VASP calculations at the r2SCAN level gave the ionisation energy, electron affinity and surface energy of 15 films that contain selenium shown in the table.

| crystal | crystal structure | film | ionisation energy (eV) | electron affinity (eV) | surface energy (J/m²) |
|---|---|---|---|---|---|
| Mg4Se3S(11-20) | P-6m2 | 6.7 Å | 5.756 | 2.82 | 0.50 |
| MgPbSeS(11-20) | P-6m2 | 9.9 Å | 5.328 | 3.93 | 0.44 |
| In2AgAsSe2(100) | I-4m2 | 8.5 Å | 4.702 | 4.66 | 0.44 |
| CdPbSeS(11-20) | P3m1 | 6.1 Å | 5.063 | 3.64 | 0.38 |
| PbSe2(100) | I4/mcm | 6.4 Å | 5.043 | 4.92 | 0.36 |
| Cd3SeS2(100) | Imm2 | 4.2 Å | 6.131 | 3.70 | 0.36 |
| BaSe(001) | rock salt | 16.7 Å | 4.447 | 2.12 | 0.34 |
| Cd3Hg2Se2S3(11-20) | R3m | 8.6 Å | 5.897 | 4.45 | 0.30 |
| Zn5Te4Se(11-20) | R3m | 8.5 Å | 5.547 | 3.31 | 0.30 |
| Cd3TeSeS(100) | Imm2 | 4.4 Å | 5.597 | 3.59 | 0.29 |
| Cd2TeSe(11-20) | P3m1 | 4.4 Å | 5.969 | 3.39 | 0.23 |
| HgSe(110) | zinc blende | 6.5 Å | 5.497 | 4.59 | 0.22 |
| CdHgTeSe(11-20) | P3m1 | 9.1 Å | 5.685 | 4.38 | 0.16 |
| Li3AlGa2Se3S3(010) | Cm | 11.0 Å | 6.023 | 3.49 | 0.10 |
| Sn4PbSe5(110) | I4/mmm | 6.0 Å | 4.240 | 3.18 | 0.08 |

No clear relation between the electron affinity and the surface energy can be seen in this table.